Films with (001) faces, ionisation energy, electron affinity and minimum direct gap

I ran HSE06@PBE calculations in GPAW for 18 films with (001) faces, and the table collects their ionisation energy, electron affinity and minimum direct gap. The crystal structures were relaxed with PBEsol before these calculations.

| crystal | crystal structure | film | ionisation energy (eV) | electron affinity (eV) | minimum direct gap (eV) |
|---|---|---|---|---|---|
| LiF(001) | – | 10 Å, Li at the surface | 9.4 | 0.71 | 8.836 |
| Ba2ZrO4(001) | I4/mmm | 6.7 Å | 4.9 | 0.95 | 4.095 |
| CsHgSe(001) | – | 7 Å, Cs at the surface | 2.7 | 1.15 | 1.802 |
| LiBr(001) | rock salt | 13.5 Å | 7.4 | 1.30 | 6.099 |
| CsSbO2(001) | C2/c | 9.4 Å | 5.1 | 1.65 | 3.493 |
| Na3Li2Cl5(001) | – | 14 Å, Li at the surface | 8.2 | 1.90 | 6.383 |
| AlHO2(001) | Pa-3 | 9.5 Å | 8.3 | 2.27 | 6.001 |
| MgS(001) | rock salt | 12.9 Å | 6.2 | 2.32 | 4.269 |
| RbAuTe(001) | Pmma | 14.4 Å | 3.9 | 2.43 | 1.458 |
| HfSO(001) | P2_13 | 11.3 Å | 5.7 | 2.43 | 3.353 |
| GaCl2(001) | Pnna | 14.2 Å | 7.7 | 2.94 | 4.737 |
| Ge(001) | P4_32_12 | 5.3 Å, H-capped | 5.6 | 3.05 | 2.736 |
| PbI2(001) | rutile | 4.7 Å | 6.6 | 3.30 | 3.287 |
| PbTe(001) | rock salt | 19.3 Å | 4.8 | 3.47 | 1.357 |
| ZnO(001) | rock salt | 12.8 Å | 6.5 | 3.99 | 3.757 |
| MgTa2O6(001) | P4_2/mnm | 13.8 Å | 8.8 | 4.06 | 4.692 |
| InS(001) | Pnnm | 5.9 Å | 6.0 | 4.59 | 1.753 |
| PtI2(001) | P2_1/c | 10.0 Å | 6.3 | 5.18 | 1.301 |

I see a general tendency for a higher ionisation energy to go with a larger minimum direct gap. One exception is PtI2(001): its ionisation energy is higher than that of Ba2ZrO4(001) (6.3 eV against 4.9 eV), yet its minimum direct gap is smaller (1.301 eV against 4.095 eV). Of the entries, 3 contain lithium. Their mean minimum direct gap is 7.106 eV, while the other crystals come to 3.206 eV. Of all entries, LiF(001) has the largest minimum direct gap, at 8.836 eV, and PtI2(001) has the smallest, at 1.301 eV.